# Computed gap between filled and empty levels and maximum atomic spin moment for a set of point defects in crystals that contain oxygen

For 9 point defects in crystals that contain oxygen, the table gives the gap between filled and empty levels and maximum atomic spin moment as calculated with PBEsol. The calculations were run in CP2K 2026.2. Before these calculations, the structures had been relaxed with a different method, r2SCAN.

| crystal | crystal structure | defect | gap between filled and empty levels (eV) | max. spin moment of an atom (μB) |
|---|---|---|---|---|
| Sr3GeO5 | P-43m | Bi-doped, cell of 36 atoms | 0.354 | 0.250 |
| HfO2 | P2_1/c | 25% Cd | 0.000 | 0.533 |
| InBiO3 | R3c | Ge-doped, cell of 40 atoms | 0.760 | 0.600 |
| BaTiO3 | R3m | N-doped, cell of 35 atoms | 0.558 | 0.822 |
| ZrSiO4 | I4_1/amd | Ta-doped, cell of 48 atoms | 0.494 | 0.924 |
| ZrHf3O8 | I-42m | V-doped, cell of 24 atoms | 0.033 | 1.028 |
| K2MoO4 | spinel | Mo vacancy, cell of 27 atoms | 2.110 | 1.477 |
| Ba3Mn2O8 | R-3m | Ba vacancy (6-fold site), cell of 25 atoms | 0.000 | 1.563 |
| Lu2TaNbO8 | P2 | Nb-on-Lu antisite (site 2 of 2), cell of 24 atoms | 0.000 | 1.640 |

The values in the table do not show any clear tendency linking the gap between filled and empty levels with the maximum atomic spin moment. The maximum atomic spin moment ranges from 0.250 μB for Bi-doped Sr3GeO5 to 1.640 μB for the Nb-on-Lu antisite in Lu2TaNbO8.